Longitudinal speed of sound, Poisson's ratio and volume per atom in a set of crystals of space group P321

Listed here are 6 crystals of space group P321 with their longitudinal speed of sound, Poisson's ratio and volume per atom, calculated at the MACE-MPA-0 level using MACE 0.3.16. Unlike the other columns, the mean atomic mass was not calculated but derived from the formula of each crystal.

```
crystal	mean atomic mass (u)	longitudinal speed of sound (km/s)	Poisson's ratio	volume per atom (Å³)
Co3Ni3N2	47.61	5.69	0.3409	9.5
Ta5Cr5N12	60.58	5.13	0.3284	10.1
Ta5V5N12	60.34	6.16	0.2687	10.3
Ta5W5N12	90.55	5.26	0.3255	10.8
Ta5Nb5N12	69.88	6.99	0.2576	11.3
Ba3Zn3As2TeO14	48.24	4.70	0.3222	15.7
```

Crystals with a higher Poisson's ratio mostly have a smaller volume per atom. Compared with Ta5V5N12, Ta5W5N12 has a higher Poisson's ratio, 0.3255 against 0.2687. Its volume per atom, however, is larger: 10.8 Å³ for Ta5W5N12 and 10.3 Å³ for Ta5V5N12.